A table of minimum direct gaps for crystals that contain phosphorus

For 9 crystals that contain phosphorus, the minimum direct gaps were computed with AM05 in ABINIT 10.8.3, and the results appear in the table. The atomic positions and cells came from an earlier relaxation with PBEsol. No calculation was needed for the mean atomic mass, which followed from each formula.

```
crystal	mean atomic mass (u)	minimum direct gap (eV)
B5As2P3 (R3m)	29.7	2.600
Al6AsP5 (P3m1)	32.6	2.182
Al2AsP (R3m)	40.0	2.162
GaP (wurtzite)	50.3	1.348
B4AsP3 (I-42m)	26.4	1.272
AlInAsP (Pmm2)	61.9	1.084
AlGa2In3P6 (P3m1)	58.1	0.797
LuZnAgP2 (P3m1)	82.0	0.747
InP (zinc blende)	72.9	0.641
```

Where the mean atomic mass was higher, the minimum direct gap was usually smaller. The tendency did not hold for Al6AsP5 and B4AsP3. Although Al6AsP5 had the higher mean atomic mass, 32.6 u against 26.4 u, its minimum direct gap was larger (2.182 eV against 1.272 eV). The largest minimum direct gap belonged to B5As2P3 (2.600 eV), the smallest to InP (0.641 eV).